### Crystals that contain rubidium: density and heat capacity at 300 K

Below are density and heat capacity at 300 K of 8 crystals that contain rubidium. All values were calculated with PET-OMAD-S in UPET.

| crystal | structure | density (g/cm³) | isobaric heat capacity at 300 K (J/(K·mol of atoms)) |
|---|---|---|---|
| RbI | rock salt | 3.6 | 26.48 |
| RbBi2 | cubic Laves | 7.8 | 25.96 |
| RbKCl2 | P4/mmm | 2.5 | 25.86 |
| Rb2Te | antifluorite | 3.3 | 25.97 |
| Cs3RbPd2C4 | Cm | 4.5 | 21.59 |
| RbCl | rock salt | 2.9 | 25.80 |
| RbKMg2F6 | Fm-3m | 3.6 | 22.35 |
| Rb4BrCl3 | Pm-3m | 3.0 | 26.09 |

Here density says little about heat capacity at 300 K. Heat capacity at 300 K is highest for RbI (26.48 J/(K·mol of atoms)) and lowest for Cs3RbPd2C4 (21.59 J/(K·mol of atoms)).